For this table we calculated the defect formation energy and maximum atomic spin moment of 8 point defects in crystals that contain boron, using PBEsol as implemented in GPAW 26.7.0.

```
crystal  crystal structure                                     defect  defect formation energy (eV)  max. spin moment of an atom (μB)
FeNiB2                Amm2        Fe-on-Ni antisite, cell of 24 atoms                         -0.35                               0.9
Mg2MnB6               C2/m               Mg vacancy, cell of 26 atoms                          2.22                               2.0
Fe2B                I4/mcm         B-on-Fe antisite, cell of 24 atoms                          2.85                               1.8
BN                wurtzite           H interstitial, cell of 37 atoms                          5.25                               0.1
AlBN2                P-4m2                B vacancy, cell of 63 atoms                          6.96                               0.2
Al2B3N5                 C2  B vacancy (site 2 of 2), cell of 29 atoms                          7.60                               0.2
AlB5N6                  R3  B vacancy (site 1 of 3), cell of 47 atoms                          7.89                               0.1
BAsO4                  I-4               As vacancy, cell of 29 atoms                          8.20                               0.1
```

On the whole, defect formation energy and maximum atomic spin moment move in opposite directions here: a higher defect formation energy usually comes with a smaller maximum atomic spin moment. The trend does not hold for the B vacancy in Al2B3N5 and the H interstitial in BN. The B vacancy in Al2B3N5 has a higher defect formation energy than the H interstitial in BN (7.60 eV and 5.25 eV). Its maximum atomic spin moment of 0.2 μB is still larger than the 0.1 μB of the H interstitial in BN. Grouping the rows helps here: the crystals that contain aluminium, 3 in all, have a mean defect formation energy of 7.48 eV, and the others have a mean of 3.63 eV. The highest defect formation energy in this set belongs to the As vacancy in BAsO4 (8.20 eV). The lowest belongs to the Fe-on-Ni antisite in FeNiB2 (-0.35 eV). The defects are neutral, and their energies are for atoms exchanged with the pure elements.